### A survey of crystals of two elements: computed maximum atomic spin moment, density of states near the Fermi level and degree of spin polarisation near the Fermi level

For 11 crystals of two elements, the maximum atomic spin moment, density of states near the Fermi level and degree of spin polarisation near the Fermi level listed in the table are results of calculations carried out with PySCF at the LDA level. Before these calculations, all structures were relaxed using PBEsol.

| crystal | max. spin moment of an atom (μB) | DOS within 0.2 eV of the Fermi level (states/eV per atom) | degree of spin polarisation (%) |
|---|---|---|---|
| Ni3Pt (Cu3Au type) | 0.676 | 1.61 | 65.95 |
| CoCu (CsCl type) | 1.432 | 0.84 | 66.64 |
| CoCu (WC type) | 1.615 | 1.06 | 68.86 |
| PrAs (rock salt) | 2.238 | 7.24 | 96.46 |
| PrN (rock salt) | 2.243 | 3.10 | 97.75 |
| FeCu (P4/mmm) | 2.618 | 0.96 | 62.88 |
| FeCo (CsCl type) | 2.814 | 0.76 | 62.38 |
| HoAs (rock salt) | 3.849 | 7.10 | 98.24 |
| TbSe (rock salt) | 6.347 | 2.88 | 79.87 |
| GdIr3 (Cu3Au type) | 7.062 | 1.01 | 7.31 |
| SmGd (NiAs type) | 7.925 | 2.72 | 57.76 |

- Taken together, the entries show the density of states near the Fermi level growing with the degree of spin polarisation near the Fermi level in most cases, so that a higher degree of spin polarisation near the Fermi level mostly goes with a higher density of states near the Fermi level.
- One pair that goes against it is CoCu (CsCl type) and SmGd. Although CoCu (CsCl type) has the higher degree of spin polarisation near the Fermi level, 66.64 % compared with 57.76 %, its density of states near the Fermi level of 0.84 states/eV per atom is lower than the 2.72 states/eV per atom of SmGd.
- With almost matching degrees of spin polarisation near the Fermi level of 97.75 % and 98.24 %, PrN and HoAs nonetheless differ distinctly in density of states near the Fermi level (3.10 states/eV per atom versus 7.10 states/eV per atom).